**Density, band gap and volume per atom of crystals that contain oxygen**

The table below lists the density, band gap and volume per atom of 8 crystals that contain oxygen, all calculated with PBEsol in the unnamed code. Such calculations cannot tell whether all of these crystals can be made. A few of them exist only on paper.

\begin{tabular}{lrrr}
\hline
crystal & density (g/cm³) & band gap (eV) & volume per atom (Å³) \\
\hline
NbSb2O3 (P4/mmm) & 7.05 & 0.000 & 15.1 \\
HfNbPb2O6 (Pmm2) & 9.46 & 0.000 & 13.7 \\
HfTi2VO8 (Pmm2) & 6.37 & 0.000 & 9.9 \\
Cd2As2O7 (C2/m) & 5.35 & 1.759 & 13.7 \\
Y2Zr2O7 (Fd-3m) & 5.53 & 2.758 & 12.9 \\
La2NbVO8 (I-4) & 5.60 & 3.149 & 13.6 \\
SrSO3 (P2\_1/m) & 4.01 & 4.309 & 13.9 \\
LuScSiGeO7 (P1) & 5.27 & 4.505 & 12.4 \\
\hline
\end{tabular}

Among the crystals, 3 contain niobium. Their mean band gap is 1.050 eV, against 2.666 eV for all the others. Where the band gap is larger, the density tends to be lower. With a band gap of 3.149 eV, La2NbVO8 outranks Cd2As2O7 at 1.759 eV. Its density, however, comes out higher: 5.60 g/cm³ for La2NbVO8 against 5.35 g/cm³ for Cd2As2O7.